Table of extinction coefficient at 193 nm and mean nearest-neighbour distance for crystals of three elements

The table contains 8 crystals of three elements together with their extinction coefficient at 193 nm and mean nearest-neighbour distance, which were calculated with TPSS in VASP.

\begin{tabular}{lrr}
\hline
crystal & extinction coefficient at 193 nm & mean nearest-neighbour distance (Å) \\
\hline
Al2AsN (Cm) & 2.1 & 2.05 \\
Zr3HfO8 (I-42m) & 1.0 & 2.08 \\
CaNbO3 (R-3c) & 1.1 & 2.10 \\
PbTiO3 (cubic perovskite) & 1.9 & 2.13 \\
SrNbO3 (R-3c) & 1.0 & 2.16 \\
GaInS3 (Cc) & 1.8 & 2.30 \\
TiPbS3 (cubic perovskite) & 1.6 & 2.57 \\
TiPbSe3 (cubic perovskite) & 1.3 & 2.70 \\
\hline
\end{tabular}

The mean extinction coefficient at 193 nm was 1.2 for the 4 crystals that contain oxygen and 1.7 for the remaining ones. Across the table, the extinction coefficient at 193 nm did not follow the mean nearest-neighbour distance in any clear way.